## Crystals of space group I-4 that contain oxygen: band gaps

For 9 crystals of space group I-4 that contain oxygen, I ran LDA+U calculations in SIESTA and collected the band gaps in the table below. Before these calculations, the structures had been relaxed with PBEsol. The mean atomic mass is given by the composition, so it does not come out of the calculations.

| crystal | band gap (eV) | mean atomic mass (u) |
|---|---|---|
| B2AsPO8 | 4.772 | 21 |
| Al2AsPO8 | 4.525 | 24 |
| NaCuRe2O8 | 2.583 | 49 |
| V2AsPO8 | 2.078 | 28 |
| NaInRe2O8 | 1.682 | 53 |
| KAuRe2O8 | 1.342 | 61 |
| NaAuRe2O8 | 1.265 | 60 |
| LiAuRe2O8 | 1.220 | 59 |
| CuAuRe2O8 | 1.192 | 63 |

The band gap ranges from 1.192 eV for CuAuRe2O8 up to 4.772 eV for B2AsPO8. There is a tendency for the band gap to be smaller where the mean atomic mass is higher. The trend breaks for KAuRe2O8 and LiAuRe2O8. Although KAuRe2O8 has the higher mean atomic mass of the two (61 u and 59 u), its band gap is larger, at 1.342 eV against 1.220 eV. Split the table into the 6 crystals that contain rhenium and the others: the mean band gap is 1.547 eV for the first group and 3.792 eV for the second. For LiAuRe2O8 1.220 eV, NaAuRe2O8 1.265 eV, KAuRe2O8 1.342 eV, where only one element moves down the group, the band gap goes up each time.